## Calculated volume per atom, formation energy, shear modulus and bulk modulus for crystals of space group Pmm2

For 7 crystals of space group Pmm2, the volume per atom, formation energy, shear modulus and bulk modulus given here were computed at the SevenNet-0 level using SevenNet.

```json
[
  {"crystal": "ZnHg2PbTe4", "volume per atom (Å³)": 37.3, "formation energy (eV/atom)": -0.29, "shear modulus (GPa)": 7.3, "bulk modulus (GPa)": 32},
  {"crystal": "In3Cu2Au2Sn", "volume per atom (Å³)": 20.2, "formation energy (eV/atom)": -0.09, "shear modulus (GPa)": 9.1, "bulk modulus (GPa)": 65},
  {"crystal": "SiGeSnPb", "volume per atom (Å³)": 30.7, "formation energy (eV/atom)": 0.27, "shear modulus (GPa)": 13.2, "bulk modulus (GPa)": 51},
  {"crystal": "MgHf2Nb", "volume per atom (Å³)": 21.0, "formation energy (eV/atom)": 0.20, "shear modulus (GPa)": 17.7, "bulk modulus (GPa)": 91},
  {"crystal": "Ni3Ag3Sn2", "volume per atom (Å³)": 16.1, "formation energy (eV/atom)": 0.05, "shear modulus (GPa)": 19.2, "bulk modulus (GPa)": 98},
  {"crystal": "Fe2CoNi", "volume per atom (Å³)": 11.4, "formation energy (eV/atom)": -0.05, "shear modulus (GPa)": 48.6, "bulk modulus (GPa)": 153},
  {"crystal": "BaSrHfTiO6", "volume per atom (Å³)": 13.8, "formation energy (eV/atom)": -3.28, "shear modulus (GPa)": 81.4, "bulk modulus (GPa)": 135}
]
```

The volumes per atom and bulk moduli broadly run against each other: where the volume per atom is larger, the bulk modulus is mostly lower. A case that does not fit is the comparison of MgHf2Nb (volume per atom 21.0 Å³, bulk modulus 91 GPa) with In3Cu2Au2Sn (volume per atom 20.2 Å³, bulk modulus 65 GPa), where the larger volume per atom is accompanied by a higher bulk modulus. Of all entries, ZnHg2PbTe4 shows the largest volume per atom (37.3 Å³). At the other end stands Fe2CoNi, with 11.4 Å³.